The change in volume per atom and distance to the site's neighbours given here for 13 bismuth-doped crystals are calculated values (r2SCAN, VASP).

```
crystal    crystal structure                      defect  change in volume (%)  mean distance to neighbours (Å)
Cd3HgSeS3                R3m  Bi-doped, cell of 32 atoms                 2.500                            2.754
WGe2                  I4/mmm  Bi-doped, cell of 27 atoms                 2.996                            2.824
MgHfIn2O6              P-3m1  Bi-doped, cell of 40 atoms                 2.956                            2.418
RuO2                    Pa-3  Bi-doped, cell of 24 atoms                 6.001                            2.243
Mo3Sn                  Pm-3n  Bi-doped, cell of 32 atoms                 0.585                            2.887
Zr2Hf2C3N               R-3m  Bi-doped, cell of 32 atoms                 2.453                            2.461
SnSiO4               P-42_1m  Bi-doped, cell of 24 atoms                 3.371                            2.162
InP                rock salt  Bi-doped, cell of 32 atoms                 1.125                            2.818
ZrGeO4                I4_1/a  Bi-doped, cell of 24 atoms                 5.612                            2.097
ZnSiAs2                I-42d  Bi-doped, cell of 32 atoms                 3.366                            2.738
TaAs                  I4_1md  Bi-doped, cell of 36 atoms                 1.694                            2.756
Ta3WN4                 P-6m2  Bi-doped, cell of 32 atoms                 3.004                            2.448
ZnHgSe2                 P3m1  Bi-doped, cell of 32 atoms                 1.230                            2.753
```

The change in volume per atom ranges from 0.585 % for Bi-doped Mo3Sn to 6.001 % for Bi-doped RuO2. A larger change in volume per atom is mostly accompanied by a smaller distance to the site's neighbours in this table. Bi-doped WGe2 and Bi-doped ZnHgSe2 do not follow this trend. Bi-doped WGe2 has the larger change in volume per atom (2.996 % against 1.230 %), but its distance to the site's neighbours is larger (2.824 Å against 2.753 Å). The same deviation occurs for Bi-doped ZnSiAs2 relative to Bi-doped MgHfIn2O6. The larger change in volume per atom belongs to Bi-doped ZnSiAs2 (3.366 % vs. 2.956 %), but its distance to the site's neighbours is larger (2.738 Å vs. 2.418 Å).